The table below lists the substitution energy and maximum gap near the Fermi level of 7 point defects in crystals that contain silicon, all calculated with PBE in SIESTA.

```
crystal    crystal structure                      defect  substitution energy (eV)  max. gap near the Fermi level (eV)
LiSi2N3               Cmc2_1  Ga-doped, cell of 36 atoms                       3.7                                4.97
MgSiO3                   R32  Sn-doped, cell of 40 atoms                       3.6                                3.79
Si3SnC4                 P3m1   P-doped, cell of 32 atoms                       2.8                                0.49
Hf2SiGeO8                I-4  Zr-doped, cell of 24 atoms                       0.2                                4.11
SiSn3O8                 Cmmm   F-doped, cell of 24 atoms                      -0.5                                0.30
Si3Ge4                   R3m  Sn-doped, cell of 42 atoms                       0.3                                0.45
ZrSiC2                P6_3mc  Bi-doped, cell of 32 atoms                       4.8                                0.24
```

For these crystals, knowing the substitution energy tells you little about the maximum gap near the Fermi level. The largest maximum gap near the Fermi level in the table belongs to Ga-doped LiSi2N3 (4.97 eV), the smallest maximum gap near the Fermi level to Bi-doped ZrSiC2 (0.24 eV). The defect energies refer to neutral defects, with atoms taken from or given to the pure elements.